Crystals with the zinc-blende structure: calculated Grüneisen parameter, heat capacity at 300 K and transverse speed of sound

Using VASP 6.6.1 with PBE, we computed the Grüneisen parameter, heat capacity at 300 K and transverse speed of sound of 9 crystals with the zinc-blende structure, and the table reports the results.

| crystal | Grüneisen parameter at 300 K | isobaric heat capacity at 300 K (J/(K·mol of atoms)) | transverse speed of sound (km/s) |
|---|---|---|---|
| HgS | 0.684 | 24 | 1.5 |
| GaAs | 0.824 | 24 | 2.8 |
| CdS | 0.618 | 23 | 1.9 |
| ZnTe | 0.966 | 24 | 2.0 |
| BeS | 0.850 | 18 | 5.3 |
| BAs | 0.828 | 17 | 5.0 |
| InAs | 0.706 | 24 | 2.2 |
| BN | 0.856 | 8 | 10.5 |
| SiGe | 0.679 | 22 | 3.8 |

In general, the heat capacity at 300 K is lower where the transverse speed of sound is higher, with some exceptions. Compared with CdS, GaAs has a higher transverse speed of sound (2.8 km/s versus 1.9 km/s) but a heat capacity at 300 K that is higher (24 J/(K·mol of atoms) versus 23 J/(K·mol of atoms)), contrary to the general tendency. Among these crystals, BN has the highest transverse speed of sound, 10.5 km/s, and HgS the lowest, 1.5 km/s.